Results for crystals of space group Cm that contain tellurium: Poisson's ratio, shear modulus and mean nearest-neighbour distance

The Poisson's ratio, shear modulus and mean nearest-neighbour distance shown here for 8 crystals of space group Cm that contain tellurium come from MACE-MPA-0 calculations run in MACE.

```
crystal	Poisson's ratio	shear modulus (GPa)	mean nearest-neighbour distance (Å)
Zn4Cd2TeSe2S3	0.3249	20	2.4606
Zn2CdTe2S	0.3095	20	2.5170
Ge3TeSeS	0.2732	16	2.5776
Cu4SiSnTe6	0.3237	19	2.5979
Mg3PbTe2Se2	0.3371	11	2.7064
Ge2Sn2TeSe3	0.2820	13	2.7777
GaBi2SbTe6	0.3433	7	2.9136
BiSbTe2S	0.1939	7	2.9358
```

Among these, BiSbTe2S has the largest mean nearest-neighbour distance (2.9358 Å) and Zn4Cd2TeSe2S3 has the smallest mean nearest-neighbour distance (2.4606 Å). Crystals with a higher shear modulus tend to have a smaller mean nearest-neighbour distance. Cu4SiSnTe6 doesn't follow this tendency: its shear modulus is higher than that of Ge3TeSeS (19 GPa against 16 GPa), yet its mean nearest-neighbour distance is larger (2.5979 Å against 2.5776 Å).